For 11 crystals that contain copper, the volume per atom, density of states near the Fermi level and maximum zone-centre phonon frequency without LO shift were calculated with r2SCAN using the unnamed code. The results are given below.

| crystal | volume per atom (Å³) | DOS within 0.2 eV of the Fermi level (states/eV per atom) | max. phonon at Γ, no LO shift (cm⁻¹) |
|---|---|---|---|
| Cu2AgRu (P3m1) | 13.6 | 0.752 | 241.2 |
| InCuPd2 (I4/mmm) | 15.2 | 0.237 | 199.9 |
| SrCu2O3 (Cmmm) | 13.2 | 0.304 | 600.2 |
| ZnCu2PbS4 (I-42m) | 20.6 | 0.264 | 315.4 |
| Al2NiCu (P4/mmm) | 12.3 | 0.212 | 361.0 |
| Ni3Cu3Sn2 (P-6m2) | 13.2 | 0.527 | 246.4 |
| BeCu2 (cubic Laves) | 11.8 | 0.458 | 433.3 |
| CuAu3Sn4 (P-3m1) | 21.8 | 0.325 | 208.7 |
| TaAlCu2 (P4mm) | 13.8 | 0.370 | 321.8 |
| AlCu2Sn3 (Fmm2) | 19.1 | 0.341 | 173.5 |
| ThCu2 (P6/mmm) | 19.2 | 0.663 | 191.2 |

The highest density of states near the Fermi level in the table belongs to Cu2AgRu, at 0.752 states/eV per atom. The lowest density of states near the Fermi level belongs to Al2NiCu, at 0.212 states/eV per atom. The density of states near the Fermi level and the maximum zone-centre phonon frequency without LO shift show no clear relation in this table.